## Computed elastic constant C11, elastic constant C33, Young's modulus and volume per atom for crystals of space group P6_3mc

We computed the elastic constant C11, elastic constant C33, Young's modulus and volume per atom of 6 crystals of space group P6_3mc at the r2SCAN level in VASP 6.6.1, and the table gathers the values.

| crystal | C11 (GPa) | C33 (GPa) | Young's modulus (GPa) | volume per atom (Å³) |
|---|---|---|---|---|
| HgS | 78.5 | 88.8 | 40.17 | 26.2 |
| SiGe | 175.7 | 196.6 | 151.91 | 21.3 |
| AlGaInN3 | 299.9 | 365.4 | 229.14 | 12.4 |
| Si2PbC3 | 349.8 | 435.4 | 298.43 | 12.8 |
| Si2SnC3 | 392.2 | 479.9 | 343.51 | 12.2 |
| Si2GeC3 | 487.6 | 548.3 | 436.52 | 10.8 |

Of all the entries, HgS reaches the largest volume per atom (26.2 Å³), while Si2GeC3 has the smallest volume per atom (10.8 Å³). As a rule, though not a strict one, the elastic constant C33 decreases as the volume per atom increases.

One exception is given by Si2PbC3 and AlGaInN3: the volume per atom is larger for Si2PbC3 (12.8 Å³) than for AlGaInN3 (12.4 Å³), while the elastic constant C33 is higher for Si2PbC3 (435.4 GPa) than for AlGaInN3 (365.4 GPa). Averaged over the 3 crystals that contain carbon, the volume per atom is 11.9 Å³. For the remaining crystals it is 20.0 Å³. In the series Si2GeC3 10.8 Å³, Si2SnC3 12.2 Å³, Si2PbC3 12.8 Å³, where only one element changes down its group, the volume per atom increases step by step.